## Crystals of space group Cm that contain nitrogen: effective hole mass and band gap

We calculated effective hole mass and band gap for 7 crystals of space group Cm that contain nitrogen with PBEsol, using SIESTA. The table gives the results. Before the calculations, each structure was relaxed with r2SCAN. Unlike the other columns, the mean atomic mass comes from the formula alone.

| crystal | hole mass (mₑ) | band gap (eV) | mean atomic mass (u) |
|---|---|---|---|
| Sc2GaIn3N6 | 0.94 | 1.338 | 49 |
| Al2GaIn3N6 | 0.41 | 0.979 | 46 |
| AlGa3InN5 | 0.57 | 0.790 | 42 |
| AlIn3B2N6 | 0.39 | 0.800 | 40 |
| AlGa7N8 | 0.53 | 2.178 | 39 |
| Al3InN4 | 0.61 | 2.556 | 31 |
| AlGa3B2N6 | 0.66 | 2.883 | 28 |

Crystals with a larger band gap mostly have a lower mean atomic mass. The trend does not hold for Sc2GaIn3N6 and AlGa3InN5. With 1.338 eV against 0.790 eV, the band gap of Sc2GaIn3N6 is larger, while its mean atomic mass, 49 u against 42 u, is higher. Of the crystals listed, AlGa3B2N6 has the largest band gap (2.883 eV) and AlGa3InN5 the smallest band gap (0.790 eV).